For 12 films with (110) faces, the mean nearest-neighbour distance, electron affinity and surface energy given below were calculated with r2SCAN using the unnamed code.

```
crystal        crystal structure    film  mean nearest-neighbour distance (Å)  electron affinity (eV)  surface energy (J/m²)
HgTe(110)            zinc blende   6.9 Å                               2.7948                   4.085                   0.17
HgZnTe2(110)               I-42d  11.1 Å                               2.6610                   3.943                   0.23
GaP(110)             zinc blende   9.6 Å                               2.3373                   4.310                   0.92
MgSiP2(110)                I-42d   8.1 Å                               2.2784                   4.232                   0.90
Ba3ZnN2O(110)             P4/mmm   5.7 Å                               2.2355                   1.213                   0.35
MgZnO2(110)               P4/mmm  17.0 Å                               2.1116                   2.636                   0.95
HfSnO4(110)             I4_1/amd   9.6 Å                               1.9774                   4.890                   1.13
NbVO4(110)                I4_1md   9.4 Å                               1.8991                   5.233                   1.12
ZrTiO4(110)                 C2/m   3.7 Å                               1.8565                   3.411                   0.74
GeO2(110)                 rutile  15.6 Å                               1.8506                   5.955                   1.20
V2Cd2O7(110)                C2/m  16.6 Å                               1.7993                   4.465                   0.54
BSbO4(110)              I4_1/amd   8.9 Å                               1.5855                   6.322                   1.37
```

Of the crystals listed, BSbO4(110) has the highest surface energy (1.37 J/m²) and HgTe(110) the lowest surface energy (0.17 J/m²). Surface energy and electron affinity tend to rise together, a higher surface energy mostly going with a larger electron affinity. Although the surface energy of MgZnO2(110) is higher than that of V2Cd2O7(110) (0.95 J/m² against 0.54 J/m²), its electron affinity is smaller (2.636 eV against 4.465 eV).